Overview of formation energy and minimum optical phonon frequency in crystals of space group P3m1 that contain selenium

This table collects calculated formation energy and minimum optical phonon frequency for 8 crystals of space group P3m1 that contain selenium, obtained with PET-OMAD-S in UPET 0.3.1.

| crystal | formation energy (eV/atom) | min. optical phonon at Γ (cm⁻¹) |
|---|---|---|
| Mg3Te2Se | -0.9368 | 30.9 |
| Cu3TeSe2 | -0.0614 | -34.6 |
| Zn2BeSeS2 | -0.8018 | 54.8 |
| Cd3Hg3SeS5 | -0.3995 | 16.9 |
| Bi8Se3S | -0.1968 | 20.5 |
| Zn2Cd4Se3S3 | -0.6167 | 24.1 |
| CdHgSeS | -0.3794 | 26.4 |
| ZnCd4HgTe4Se2 | -0.3683 | 16.2 |

The minimum optical phonon frequency generally runs against the formation energy: a higher formation energy mostly comes with a lower minimum optical phonon frequency. Compare Zn2BeSeS2 and Mg3Te2Se: the formation energy is -0.8018 eV/atom for Zn2BeSeS2 and -0.9368 eV/atom for Mg3Te2Se, yet the minimum optical phonon frequency of Zn2BeSeS2, 54.8 cm⁻¹, is higher than that of Mg3Te2Se, 30.9 cm⁻¹. Of all entries, Zn2BeSeS2 has the highest minimum optical phonon frequency, 54.8 cm⁻¹, and Cu3TeSe2 the lowest, -34.6 cm⁻¹. For the 5 crystals that contain sulfur, the mean minimum optical phonon frequency comes to 28.5 cm⁻¹. The remaining crystals average 4.2 cm⁻¹.

In this table, imaginary phonon frequencies are listed as negative numbers. Any such entry shows that the structure is unstable in its current form. The results say nothing about whether all of these crystals can be made, and some of them exist only on paper.